Here we look at 7 crystals that contain ruthenium. Their density of states near the Fermi level, degree of spin polarisation near the Fermi level and mean nearest-neighbour distance were calculated with PBEsol in SIESTA and are given in the table. The column with the mean atomic mass needs no calculation, since the formula fixes it.

| crystal | DOS within 0.2 eV of the Fermi level (states/eV per atom) | degree of spin polarisation (%) | mean nearest-neighbour distance (Å) | mean atomic mass (u) |
|---|---|---|---|---|
| Sr2NbRuO6 (I4/m) | 0.330 | 71 | 2.113 | 46.5 |
| Ba2ScRuO6 (Fm-3m) | 0.335 | 36 | 2.153 | 51.7 |
| CaRuSO2 (P4/mmm) | 0.528 | 15 | 2.189 | 41.0 |
| SrRuSO2 (P4/mmm) | 0.668 | 10 | 2.222 | 50.5 |
| FeRu (CsCl type) | 1.347 | 15 | 2.533 | 78.5 |
| FeRu2Si (Heusler) | 0.667 | 51 | 2.536 | 71.5 |
| CoNiPtRu (Pmmm) | 1.608 | 10 | 2.561 | 103.4 |

- Crystals with a larger mean nearest-neighbour distance mostly have a higher density of states near the Fermi level as well.
- The tendency does not hold everywhere. Compare FeRu2Si and SrRuSO2: the mean nearest-neighbour distance is 2.536 Å for FeRu2Si and 2.222 Å for SrRuSO2, while the density of states near the Fermi level is 0.667 states/eV per atom for FeRu2Si and 0.668 states/eV per atom for SrRuSO2, so the density of states near the Fermi level of FeRu2Si is lower.
- Compare FeRu and FeRu2Si. Their mean nearest-neighbour distances are close, at 2.533 Å and 2.536 Å, while the density of states near the Fermi level is 1.347 states/eV per atom for FeRu and 0.667 states/eV per atom for FeRu2Si.